### Results for crystals of three elements: net spin moment per atom and band gap

The following table presents the net spin moment per atom and band gap of 12 crystals of three elements, as calculated with r2SCAN0 using VASP 6.6.1. Structural relaxation preceded these calculations and was performed with r2SCAN. Unlike the other quantities, the mean atomic mass is determined by the formula alone and was not calculated.

```
crystal         structure  net moment per atom (μB)  mean atomic mass (u)  band gap (eV)
MnSnO3                R-3                      0.00                  44.3          3.603
NiSnO3                R-3                      0.00                  45.1          4.591
NaV2O5               Cmcm                      0.12                  25.6          1.906
NaV2O5               Pmmn                      0.12                  25.6          2.039
Na2VO3             Cmc2_1                      0.17                  24.2          4.112
VSnO4                Pnc2                      0.17                  38.9          3.353
MgNi2O4            I4_1/a                      0.29                  29.4          2.615
KNiF3    cubic perovskite                      0.40                  31.0          7.314
VFeO4                Cmcm                      0.83                  28.5          4.093
K2MnS2               Ibam                      1.00                  39.5          3.978
Mn2CdO4            I4_1/a                      1.14                  40.9          3.502
MgMn2O4            I4_1/a                      1.14                  28.3          3.643
```

Among the crystals in the table, 4 contain manganese. Their mean net spin moment per atom is 0.82 μB, compared with 0.26 μB for the remainder. Within this table, the net spin moment per atom and the band gap show no clear relation to each other.